Calculated work function and density of states near the Fermi level of single layers

Listed below are the work function and density of states near the Fermi level of 13 single layers. All values are calculated, with PBEsol as the method and VASP 6.6.1 as the program. The structures used here were relaxed beforehand with PBE.

| crystal | work function (eV) | DOS within 0.2 eV of the Fermi level (states/eV per atom) |
|---|---|---|
| TaWSe2S2 | 5.6 | 0.54 |
| TiWSe4 | 5.6 | 0.53 |
| TaWMo2Se8 | 5.4 | 0.48 |
| TaNb2S6 | 5.4 | 0.50 |
| In2Te2S | 5.3 | 0.37 |
| TaFeSe4 | 4.8 | 0.30 |
| TaNb2Te6 | 4.7 | 0.67 |
| MnPTe3 | 4.6 | 0.45 |
| WTe2 | 4.5 | 0.16 |
| ReMoTe4 | 4.5 | 0.37 |
| ReMoSe4 | 4.4 | 0.47 |
| Pt3Ge5Se5S3 | 4.3 | 0.38 |
| Ta4TeSe | 3.9 | 0.73 |

The data do not show any evident connection between the work function and the density of states near the Fermi level. For the 6 entries that contain tantalum, the mean density of states near the Fermi level amounts to 0.54 states/eV per atom, as against 0.39 states/eV per atom for the remainder.